## Calculated density and volume per atom for crystals that contain oxygen

Here you will find calculated values of the density and volume per atom for 16 crystals that contain oxygen. The calculations were done with SevenNet-l3i5 in SevenNet. Please keep in mind that the mean atomic mass follows from the formula alone and did not come out of the calculations.

| crystal | structure | mean atomic mass (u) | density (g/cm³) | volume per atom (Å³) |
|---|---|---|---|---|
| Rb3KHg2O4 | Amm2 | 76.1 | 4.98 | 25.363 |
| La4Se3SO4 | Cm | 74.1 | 5.95 | 20.682 |
| CaSnBi2O6 | R-3 | 67.3 | 7.17 | 15.583 |
| SrHfO3 | P4/mbm | 62.8 | 7.48 | 13.954 |
| TaNbAg2O6 | C2 | 58.6 | 5.75 | 16.921 |
| AlBiO3 | cubic perovskite | 56.8 | 8.67 | 10.875 |
| Sr2Cu3Br2O4 | I4/mmm | 53.6 | 4.67 | 19.072 |
| KLiTa2O6 | R32 | 50.4 | 6.75 | 12.406 |
| TaVO4 | Cmmm | 49.3 | 7.10 | 11.536 |
| GeSn3O8 | Cmmm | 46.4 | 6.49 | 11.877 |
| BaIn2Si2O8 | P-3 | 42.4 | 4.02 | 17.514 |
| BaCaTiO4 | I4mm | 41.3 | 4.78 | 14.366 |
| Zr3TiO8 | I-42m | 37.5 | 5.42 | 11.477 |
| MgCoO2 | Pmmm | 28.8 | 4.90 | 9.755 |
| CaMgMnO4 | I4mm | 26.2 | 3.83 | 11.360 |
| LiTi2O3 | P-3m1 | 25.1 | 4.40 | 9.488 |

The volume per atom ranges from 9.488 Å³ for LiTi2O3 to 25.363 Å³ for Rb3KHg2O4. The volume per atom and the mean atomic mass tend to go together in this table: a larger volume per atom usually comes with a higher mean atomic mass. BaCaTiO4 and AlBiO3 go against this tendency. The volume per atom of BaCaTiO4 (14.366 Å³) is larger than that of AlBiO3 (10.875 Å³), yet its mean atomic mass (41.3 u) is lower than the mean atomic mass of AlBiO3 (56.8 u). Although TaVO4 and CaMgMnO4 are almost equal in volume per atom (11.536 Å³ against 11.360 Å³), the mean atomic mass of TaVO4 is 49.3 u and that of CaMgMnO4 is 26.2 u. Not every crystal here is known to be makeable. Calculations like these cannot settle that, and some of the crystals exist only on paper.